**Comparing band gap, formation energy and mean nearest-neighbour distance in crystals of space group R3m that contain sulfur**

Each row is one of 15 crystals of space group R3m that contain sulfur, with its band gap, formation energy and mean nearest-neighbour distance as calculated with LDA in SIESTA 5.4.2.

| crystal | band gap (eV) | formation energy (eV/atom) | mean nearest-neighbour distance (Å) |
|---|---|---|---|
| MgZn2S3 | 2.52 | -1.038 | 2.3329 |
| ZnAlPS | 2.06 | -0.715 | 2.3122 |
| Ga2SeS | 1.02 | -0.690 | 2.3878 |
| Zn5Se4S | 1.41 | -0.629 | 2.3937 |
| Zn2HgS3 | 0.78 | -0.606 | 2.3484 |
| InAgS2 | 0.43 | -0.507 | 2.4848 |
| BePbTeS | 0.00 | -0.505 | 2.3346 |
| ZnPbSeS | 0.33 | -0.465 | 2.5032 |
| InCdSbS | 0.00 | -0.322 | 2.5988 |
| Pt2TeS | 0.00 | -0.284 | 2.4655 |
| Hg2SeS | 0.00 | -0.268 | 2.5490 |
| GaAuTeS | 0.00 | -0.198 | 2.3896 |
| As4Te3S3 | 0.19 | -0.155 | 2.7031 |
| GeAs2Te2S2 | 0.00 | -0.045 | 2.6997 |
| MgSnCS | 0.00 | 0.348 | 2.2125 |

Broadly, crystals with a larger band gap have a lower formation energy, though not every pair follows this. Take As4Te3S3 and BePbTeS, though. The band gap of As4Te3S3 is larger, 0.19 eV to 0.00 eV, but its formation energy, at -0.155 eV/atom, is higher than the -0.505 eV/atom of BePbTeS. The 5 crystals that contain zinc have a mean formation energy of -0.691 eV/atom, and the rest a mean of -0.263 eV/atom. Of all the crystals here, MgSnCS gives the highest formation energy, 0.348 eV/atom, and MgZn2S3 the lowest formation energy, -1.038 eV/atom.